The table holds calculated mean nearest-neighbour distance and density for 9 crystals that contain hafnium. The method was PET-OMat-S, and the program was UPET.

| crystal | structure | mean nearest-neighbour distance (Å) | density (g/cm³) |
|---|---|---|---|
| Hf3VCN3 | I4mm | 2.20 | 11.679 |
| Hf2GeSn3N8 | Pm | 1.99 | 6.552 |
| HfTiV2O8 | C222 | 1.95 | 5.170 |
| HfTaNb4N6 | P3m1 | 2.21 | 10.113 |
| ZrHfC2 | R-3m | 2.33 | 9.533 |
| HfSi4Ge2C3 | I-4m2 | 2.06 | 5.085 |
| Zr3Hf2In | P-6m2 | 3.14 | 8.928 |
| HfSnC2 | P-4m2 | 2.19 | 8.112 |
| Hf4SiN3 | P6_3/mmc | 2.32 | 12.244 |

Of all the crystals, Zr3Hf2In has the largest mean nearest-neighbour distance. It is 3.14 Å. At the other end stands HfTiV2O8, with 1.95 Å. There is a trend. A larger mean nearest-neighbour distance tends to go with a higher density. Compare Zr3Hf2In and Hf3VCN3. The mean nearest-neighbour distance is larger for Zr3Hf2In, 3.14 Å against 2.20 Å. Still, the density of Zr3Hf2In is lower, 8.928 g/cm³ against 11.679 g/cm³.